**Calculated density and volume per atom for crystals of space group Cmmm that contain platinum**

For 14 crystals of space group Cmmm that contain platinum, density and volume per atom were calculated with MACE-MPA-0 using MACE 0.3.16. The results are listed below. Mean atomic mass comes directly from the chemical formula, not from the calculations.

| crystal | density (g/cm³) | volume per atom (Å³) | mean atomic mass (u) |
|---|---|---|---|
| AgPt3 | 18.11 | 15.89 | 173.28 |
| CoNiPt2 | 15.61 | 13.50 | 126.95 |
| Fe7NiPt8 | 14.89 | 14.01 | 125.64 |
| Fe2Ni3Pt3 | 13.73 | 13.20 | 109.13 |
| Co3Pt | 12.47 | 12.38 | 92.97 |
| Ni3Pt | 12.52 | 12.31 | 92.79 |
| Fe5NiPt2 | 11.65 | 12.97 | 91.01 |
| BaPt3O6 | 10.16 | 13.38 | 81.86 |
| Ni5Pt | 11.47 | 11.79 | 81.42 |
| Fe2Co3Pt | 10.79 | 12.40 | 80.59 |
| Fe2Ni5Pt | 10.50 | 11.86 | 75.03 |
| ZnPt3O6 | 10.68 | 11.61 | 74.66 |
| MgPt3O6 | 10.13 | 11.57 | 70.55 |
| Al4Ni3Pt | 7.84 | 12.68 | 59.89 |

Mean atomic mass and volume per atom tend to rise together: where mean atomic mass is higher, volume per atom is usually larger. Ni5Pt and Al4Ni3Pt run against this tendency. Ni5Pt has the higher mean atomic mass, 81.42 u against 59.89 u, yet its volume per atom is smaller: 11.79 Å³ against 12.68 Å³. Of all entries, AgPt3 shows the largest volume per atom and MgPt3O6 the smallest: 15.89 Å³ against 11.57 Å³.